The table lists the formation energies of 10 crystals that contain tungsten, calculated with rVV10 in VASP. The mean atomic mass needs no calculation beyond the formula.

| crystal | structure | mean atomic mass (u) | formation energy (eV/atom) |
|---|---|---|---|
| W2Te3Se | P3m1 | 138 | -0.0648 |
| Zr3WTe8 | P-6m2 | 123 | -0.4972 |
| Re3WSe6S2 | P3m1 | 107 | -0.2165 |
| W2Se3S | P-3m1 | 106 | -0.5505 |
| WPbSe2S2 | Cm | 102 | -0.3358 |
| In8WSe6S | P3m1 | 101 | -0.1928 |
| V3WTe4Se4 | P3m1 | 97 | -0.3593 |
| ReWSeS3 | P3m1 | 91 | -0.5177 |
| Ti3WTe2Se5S | P3m1 | 84 | -0.7157 |
| Ti3WSe5S3 | P3m1 | 68 | -0.9369 |

A higher formation energy tends to go with a higher mean atomic mass. Compare In8WSe6S with Zr3WTe8: formation energy -0.1928 eV/atom against -0.4972 eV/atom, mean atomic mass 101 u against 123 u. The formation energy of In8WSe6S is higher, and still its mean atomic mass is lower. W2Te3Se has the highest formation energy, -0.0648 eV/atom, and Ti3WSe5S3 the lowest, -0.9369 eV/atom.